# Calculated volume per atom, effective hole mass and maximum zone-centre phonon frequency without LO shift of crystals of space group I4/m

The volume per atom, effective hole mass and maximum zone-centre phonon frequency without LO shift in this table belong to 8 crystals of space group I4/m and result from calculations with r2SCAN in the unnamed plane-wave code. You do not need a calculation for the mean atomic mass, since the formula already gives it. Not every crystal here is known to exist. Calculations of this kind do not show which ones can be made.

```
crystal    volume per atom (Å³)  hole mass (mₑ)  max. phonon at Γ, no LO shift (cm⁻¹)  mean atomic mass (u)
Al2TeSe4                   26.9             1.0                                 417.5                 71.06
YSc4N5                     12.1             0.4                                 578.1                 33.88
TaPb2BiO6                  15.0             0.4                                 777.1                 90.03
LaTaPb2O6                  15.4             0.7                                 789.4                 83.03
ZrTiPb2O6                  13.1             0.7                                 797.3                 64.95
Sr2ZrHfO6                  13.8             2.3                                 819.1                 54.09
Ca2ZnWO6                   11.7             0.7                                 859.6                 42.54
MgCd2WO6                   11.5             2.6                                 874.0                 52.90
```

The maximum zone-centre phonon frequency without LO shift ranges from 417.5 cm⁻¹ for Al2TeSe4 up to 874.0 cm⁻¹ for MgCd2WO6. In general, a higher maximum zone-centre phonon frequency without LO shift goes with a smaller volume per atom in this table. The tendency breaks for LaTaPb2O6 and YSc4N5. With 789.4 cm⁻¹ against 578.1 cm⁻¹, the maximum zone-centre phonon frequency without LO shift of LaTaPb2O6 is higher, yet its volume per atom (15.4 Å³) is larger than that of YSc4N5 (12.1 Å³).